### Table of work function and density of states near the Fermi level for films that contain silicon

Here we look at 8 films that contain silicon. The table shows their work function and density of states near the Fermi level. We calculated these values with r2SCAN, using the unnamed plane-wave code. Before these calculations, the structures were relaxed. The method used for that step was LDA.

\begin{tabular}{lrrrr}
\hline
crystal & crystal structure & film & work function (eV) & DOS within 0.2 eV of the Fermi level (states/eV per atom) \\
\hline
WSiGe(010) & Cmmm & 4.0 Å & 4.52 & 0.9 \\
Pt2SiGe(110) & Pmc2\_1 & 9.3 Å & 4.93 & 0.3 \\
NiSiAs(110) & half-Heusler & 5.9 Å & 4.97 & 0.4 \\
NiPdSi2(010) & P2\_1/m & 10.1 Å & 4.85 & 0.3 \\
SiGe2C(11-20) & R3m & 8.8 Å & 4.59 & 0.3 \\
TiCoNiSi6(100) & I4mm & 5.4 Å & 4.69 & 0.4 \\
Si3Ge3Sn2C2(11-20) & R3m & 7.4 Å & 4.52 & 0.3 \\
Pd2Si(10-10) & P-62m & 16.7 Å & 4.72 & 0.2 \\
\hline
\end{tabular}

Does the density of states near the Fermi level depend on the work function here? The table gives no clear sign of it.